We calculated minimum direct gaps for 8 crystals that contain zinc. The method was LDA+U and the program was VASP 6.6.1. The results are collected in the table below. These results rest on structures relaxed with r2SCAN, which is another method than the one used here. Keep in mind that the mean atomic mass is fixed by the formula. It is not an outcome of the calculations.

```
crystal             mean atomic mass (u)  minimum direct gap (eV)
SrZnO2 (Cmcm)                      46.25                     2.46
MgZn4S5 (R3m)                      44.61                     2.45
ZnCu2SiS4 (Pmn2_1)                 43.60                     1.70
ZnAu2SiS4 (Pmn2_1)                 76.96                     1.50
ZnAg2SiS4 (Pmn2_1)                 54.68                     1.23
ZnRh2O4 (spinel)                   47.89                     0.81
Zn2CdSe3 (P6_3mc)                  80.01                     0.75
Zn3Cd2Te4Se (R3m)                 101.03                     0.41
```

For most crystals here, the minimum direct gap and the mean atomic mass change in opposite directions. A larger minimum direct gap usually comes with a lower mean atomic mass. SrZnO2 and ZnCu2SiS4 go against this tendency. SrZnO2 has the larger minimum direct gap of the two (2.46 eV and 1.70 eV), but its mean atomic mass of 46.25 u is higher than that of ZnCu2SiS4, which is 43.60 u.